These 15 films that contain cobalt are listed with their surface energy and density of states near the Fermi level, which we calculated with PBEsol in GPAW.

| crystal | crystal structure | film | surface energy (J/m²) | DOS within 0.2 eV of the Fermi level (states/eV per atom) |
|---|---|---|---|---|
| CoNiSiGe(010) | P2_1/m | 9.8 Å | 2.062 | 0.468 |
| Co4NiPt2(100) | C2/m | 12.7 Å | 2.452 | 1.217 |
| Co3Pd2(001) | C2/m | 8.2 Å | 2.304 | 1.157 |
| CoPd(10-10) | NiAs type | 4.6 Å | 1.832 | 1.396 |
| Al4Co3(110) | C2/m | 10.9 Å | 1.852 | 1.004 |
| FeCo(001) | Imma | 15.9 Å | 2.621 | 0.762 |
| CoCuSbAs(11-20) | P3m1 | 3.8 Å | 0.809 | 0.643 |
| CoCuSi2(010) | Pmn2_1 | 15.5 Å | 1.997 | 0.403 |
| VCo2Sn(110) | Heusler | 8.4 Å | 1.623 | 0.860 |
| Nb2CoCuSn2(11-20) | P3m1 | 6.5 Å | 1.749 | 0.803 |
| CoCu2(001) | I4/mmm | 5.5 Å | 1.837 | 0.904 |
| CaCoNiAs2(100) | I-4m2 | 6.0 Å | 1.193 | 0.685 |
| CoPtSi2(010) | Pmc2_1 | 17.7 Å | 2.344 | 0.293 |
| CoSi2(111) | fluorite | 6.2 Å | 1.639 | 0.556 |
| GaCoAgAu(110) | P4mm | 4.1 Å | 1.286 | 0.993 |

FeCo(001) has the highest surface energy in the table, 2.621 J/m², while CoCuSbAs(11-20) has the lowest, 0.809 J/m². In this table, density of states near the Fermi level and surface energy show no clear relation.